Crystals of two elements compared by c-axis Drude plasma energy, density of states near the Fermi level and c-axis phonon-limited resistivity at 300 K

The table lists the c-axis Drude plasma energy, density of states near the Fermi level and c-axis phonon-limited resistivity at 300 K of 11 crystals of two elements, calculated with PBEsol in the unnamed code.

| crystal | c-axis Drude plasma energy (eV) | DOS within 0.2 eV of the Fermi level (states/eV per atom) | c-axis phonon-limited resistivity at 300 K (μΩ cm) |
|---|---|---|---|
| Sc2C (R-3m) | 1.080 | 0.823 | 179.7 |
| V2Pd (P4/nmm) | 2.992 | 0.872 | 52.4 |
| SnSb (I4mm) | 3.112 | 0.345 | 58.1 |
| AlRu5 (P-6m2) | 3.398 | 0.727 | 34.8 |
| Li3Zn2 (R-3m) | 4.684 | 0.343 | 26.5 |
| TaSb2 (I4/mcm) | 4.997 | 0.607 | 28.0 |
| Li3Al2 (R-3m) | 5.058 | 0.193 | 11.7 |
| Pd3Pt (I4/mmm) | 6.307 | 2.027 | 13.0 |
| Ru5Mo (P-6m2) | 6.685 | 0.920 | 15.0 |
| BaAu5 (P6/mmm) | 6.946 | 0.426 | 12.6 |
| Ag3Au (I4/mmm) | 8.556 | 0.267 | 2.1 |

Where the c-axis phonon-limited resistivity at 300 K is higher, the c-axis Drude plasma energy tends to be lower. The tendency does not hold for Ru5Mo against Li3Al2. With a c-axis phonon-limited resistivity at 300 K of 15.0 μΩ cm against 11.7 μΩ cm, Ru5Mo still has a c-axis Drude plasma energy of 6.685 eV, which is higher than the 5.058 eV of Li3Al2. At 8.556 eV, the c-axis Drude plasma energy of Ag3Au is the highest. At 1.080 eV, that of Sc2C is the lowest.